## Crystals of space group P3m1: net spin moments per atom

Calculations with LDA in GPAW 26.7.0 gave the net spin moments per atom of 8 crystals of space group P3m1, which are listed in the table. Relaxed structures were taken from prior PBEsol calculations. The mean atomic mass was worked out from the formula and was not part of the computed results.

| crystal | mean atomic mass (u) | net moment per atom (μB) |
|---|---|---|
| Co3Pt4Sn4 | 130.18 | 0.03 |
| CoNiCu | 60.39 | 0.68 |
| Co7Rh3 | 72.13 | 1.19 |
| CoNi2Cu2Rh | 67.72 | 0.47 |
| NiAuPd2 | 117.13 | 0.28 |
| Co4Ag5Sn3 | 94.27 | 0.32 |
| NiAg | 83.28 | 0.24 |
| Co5Pt3SiGe3 | 93.82 | 0.10 |

Where the mean atomic mass was higher, the net spin moment per atom was mostly smaller. An example that did not follow was NiAuPd2 against Co5Pt3SiGe3. The mean atomic mass was 117.13 u for NiAuPd2 and 93.82 u for Co5Pt3SiGe3, yet the net spin moment per atom of NiAuPd2 (0.28 μB) was larger than that of Co5Pt3SiGe3 (0.10 μB). Another exception was found for Co4Ag5Sn3, which had a higher mean atomic mass than NiAg (94.27 u and 83.28 u) but a net spin moment per atom that was larger (0.32 μB and 0.24 μB). The largest net spin moment per atom in the table belonged to Co7Rh3 (1.19 μB), the smallest to Co3Pt4Sn4 (0.03 μB).